Debye temperature and lattice parameter b of crystals of space group Immm that contain nitrogen

Here are Debye temperature and lattice parameter b for 12 crystals of space group Immm that contain nitrogen. All values come from PBEsol calculations run in VASP.

| crystal | elastic Debye temperature (K) | b (Å) |
|---|---|---|
| Y2AlN3 | 615 | 4.78 |
| HfTi4N5 | 776 | 4.28 |
| Sc3Al2N5 | 938 | 4.39 |
| Hf3BN2 | 529 | 4.57 |
| Al2InN3 | 761 | 4.33 |
| YGa2N3 | 514 | 4.66 |
| Y2Sc3N5 | 748 | 4.66 |
| AlGa2N3 | 813 | 4.17 |
| YSc2N3 | 771 | 4.63 |
| ZrNb2CN2 | 656 | 4.50 |
| ScIn2N3 | 550 | 4.64 |
| Zr2Hf3N5 | 560 | 4.51 |

The Debye temperature of Sc3Al2N5 is highest in the table at 938 K, while that of YGa2N3 is lowest at 514 K. On the whole, crystals with a larger lattice parameter b have a lower Debye temperature, though not every pair follows this. Y2Sc3N5 and Hf3BN2 don't fit this. The lattice parameter b of Y2Sc3N5 is larger (4.66 Å vs. 4.57 Å), but its Debye temperature of 748 K is higher than the 529 K of Hf3BN2. A close match in lattice parameter b doesn't mean a close Debye temperature. Compare YSc2N3 (4.63 Å, 771 K) with ScIn2N3 (4.64 Å, 550 K).